Properties of crystals that contain tin: Fermi velocities

Calculations with AM05 in Elk supplied the Fermi velocities shown below for 7 crystals that contain tin. The calculations start from structures relaxed beforehand with r2SCAN. The mean atomic mass requires no calculation beyond the formula itself.

```
crystal   structure  mean atomic mass (u)  mean Fermi velocity (×10⁵ m/s)
CdSnTeSe     P4/mmm                 109.4                           6.727
TaSiSnC        Pmm2                  84.9                           3.482
SnTe      NiAs type                 123.2                           5.848
SnTe      CsCl type                 123.2                           7.510
V2Sn         I4/mmm                  73.5                           3.176
CoAuSn2       P-3m1                 123.3                           5.903
NiAuSn2       P-3m1                 123.3                           7.350
```

Crystals with a higher Fermi velocity tend to have a higher mean atomic mass as well, although the relation is not strict. Compared with CoAuSn2, SnTe (CsCl type) has the higher Fermi velocity (7.510 ×10⁵ m/s against 5.903 ×10⁵ m/s) and yet the lower mean atomic mass (123.2 u against 123.3 u). The Fermi velocity is highest for SnTe (CsCl type) and lowest for V2Sn, the two values being 7.510 ×10⁵ m/s and 3.176 ×10⁵ m/s.